Poisson's ratio, Young's modulus, mean nearest-neighbour distance and elastic constant C12 for crystals of space group I-42m that contain sulfur

The Poisson's ratio, Young's modulus, mean nearest-neighbour distance and elastic constant C12 of 6 crystals of space group I-42m that contain sulfur in this table come from PBE calculations in VASP 6.6.1.

| crystal | Poisson's ratio | Young's modulus (GPa) | mean nearest-neighbour distance (Å) | C12 (GPa) |
|---|---|---|---|---|
| KLi2PS4 | 0.263 | 41 | 2.3177 | 25 |
| KNa2PS4 | 0.317 | 25 | 2.4106 | 14 |
| Mg2ZnCdS4 | 0.335 | 58 | 2.4166 | 51 |
| KAg2PS4 | 0.342 | 35 | 2.3450 | 44 |
| KTaAg2S4 | 0.401 | 19 | 2.4786 | 40 |
| KNbAg2S4 | 0.402 | 19 | 2.4785 | 41 |

The mean nearest-neighbour distance and the Poisson's ratio tend to rise together: a larger mean nearest-neighbour distance mostly comes with a higher Poisson's ratio. Compare KNa2PS4 and KAg2PS4: the mean nearest-neighbour distance is larger for KNa2PS4 (2.4106 Å, against 2.3450 Å), but the Poisson's ratio is lower (0.317, against 0.342). The largest mean nearest-neighbour distance belongs to KTaAg2S4 (2.4786 Å), the smallest to KLi2PS4 (2.3177 Å).